## Electron affinity, ionisation energy and band gap of films with (010) faces

Below are the electron affinity, ionisation energy and band gap of 9 films with (010) faces. The calculations used PBE as implemented in SIESTA. These calculations start from structures relaxed with r2SCAN.

| crystal | crystal structure | film | electron affinity (eV) | ionisation energy (eV) | band gap (eV) |
|---|---|---|---|---|---|
| Ba2TaBiO6(010) | C2/m | 6.1 Å | 1.8 | 4.874 | 3.101 |
| Sc2InN3(010) | Immm | 4.6 Å | 2.4 | 3.882 | 1.474 |
| Ca2PbO4(010) | Pbam | 9.7 Å | 3.1 | 4.840 | 1.701 |
| SiSn(010) | Imm2 | 3.7 Å, H-capped | 3.2 | 4.966 | 1.764 |
| BaSe2(010) | C2/c | 9.6 Å | 3.2 | 4.109 | 0.887 |
| InCuSeS(010) | Cc | 4.0 Å | 3.7 | 5.317 | 1.639 |
| Cd2HgSeS2(010) | Cm | 4.1 Å | 3.8 | 5.786 | 2.034 |
| AlGaO3(010) | Cc | 11.2 Å | 3.9 | 7.009 | 3.103 |
| HfSiO4(010) | Cmmm | 6.6 Å | 5.1 | 7.215 | 2.071 |

The band gap is largest for AlGaO3(010), at 3.103 eV, and smallest for BaSe2(010), at 0.887 eV. There is a tendency for the band gap to be larger when the ionisation energy is higher.

InCuSeS(010) and Ba2TaBiO6(010) run counter to this tendency. The ionisation energy of InCuSeS(010) (5.317 eV) exceeds that of Ba2TaBiO6(010) (4.874 eV), whereas the band gap of InCuSeS(010) (1.639 eV) is smaller than that of Ba2TaBiO6(010) (3.101 eV). Ba2TaBiO6(010) and SiSn(010) share almost the same ionisation energy (4.874 eV and 4.966 eV). The band gap still differs clearly, 3.101 eV for Ba2TaBiO6(010) against 1.764 eV for SiSn(010).